This table collects the formation energy and density of 9 crystals that contain tungsten. The values come from MS2 calculations carried out in GPAW 26.7.0. The mean atomic mass follows directly from each formula and is not a calculated quantity.

```
crystal	structure	formation energy (eV/atom)	density (g/cm³)	mean atomic mass (u)
TaW	Cmmm	-0.0592	18.4	182.39
TaW	R-3m	0.3549	17.9	182.39
WMo	CsCl type	-0.0146	15.0	139.90
FeW	CsCl type	0.0935	14.9	119.84
WS	WC type	0.2172	12.6	107.95
TiAg2WO6	R3	-1.7155	7.8	54.34
TiAl2W	Cmmm	-0.1946	7.7	71.42
NaTiAgWO6	R3	-2.0719	6.7	45.86
Na2TiWO6	R3	-2.4287	5.5	37.37
```

The density ranges from 5.5 g/cm³ for Na2TiWO6 to 18.4 g/cm³ for TaW (Cmmm). Crystals with a higher mean atomic mass tend to have a higher density as well. An exception is TiAl2W. With a higher mean atomic mass than TiAg2WO6 (71.42 u and 54.34 u), it has the lower density (7.7 g/cm³ and 7.8 g/cm³). Averaged over the 4 crystals that contain titanium, the density is 6.9 g/cm³. The remaining crystals average 15.8 g/cm³.

Some of these crystals exist only on paper. Calculations of this kind do not show which of them can be made.